# Calculated values of formation energy and band gap, crystals of three elements

The following 10 crystals of three elements were calculated with r2SCAN+D3(BJ) in the unnamed plane-wave code. The table gives their formation energy and band gap.

```json
[
  {"crystal": "H8C13O", "structure": "P2/c", "formation energy (eV/atom)": -0.0880, "band gap (eV)": 2.71},
  {"crystal": "Ti3InN2", "structure": "P6_3/mmc", "formation energy (eV/atom)": -1.5065, "band gap (eV)": 0.00},
  {"crystal": "Na6CdCl8", "structure": "Fm-3m", "formation energy (eV/atom)": -2.0173, "band gap (eV)": 4.89},
  {"crystal": "InB5N6", "structure": "P3m1", "formation energy (eV/atom)": -0.6372, "band gap (eV)": 0.00},
  {"crystal": "CuH6C2", "structure": "P2_1/c", "formation energy (eV/atom)": 0.1288, "band gap (eV)": 0.00},
  {"crystal": "In3B5N8", "structure": "P3m1", "formation energy (eV/atom)": 0.1167, "band gap (eV)": 0.00},
  {"crystal": "Pt3TeSe5", "structure": "R3", "formation energy (eV/atom)": -0.4307, "band gap (eV)": 0.00},
  {"crystal": "CdSn5O6", "structure": "Pmm2", "formation energy (eV/atom)": -1.3283, "band gap (eV)": 0.00},
  {"crystal": "NbSbS4", "structure": "I-4", "formation energy (eV/atom)": -0.5494, "band gap (eV)": 0.62},
  {"crystal": "CdSnP2", "structure": "I-42d", "formation energy (eV/atom)": -0.1677, "band gap (eV)": 0.86}
]
```

- CuH6C2 shows the highest formation energy in the table (0.1288 eV/atom). The lowest formation energy belongs to Na6CdCl8 (-2.0173 eV/atom).
- The data give no clear connection between formation energy and band gap.
- Crystals that contain cadmium, 3 in total, average -1.1711 eV/atom in formation energy, compared with -0.4238 eV/atom for the remaining ones.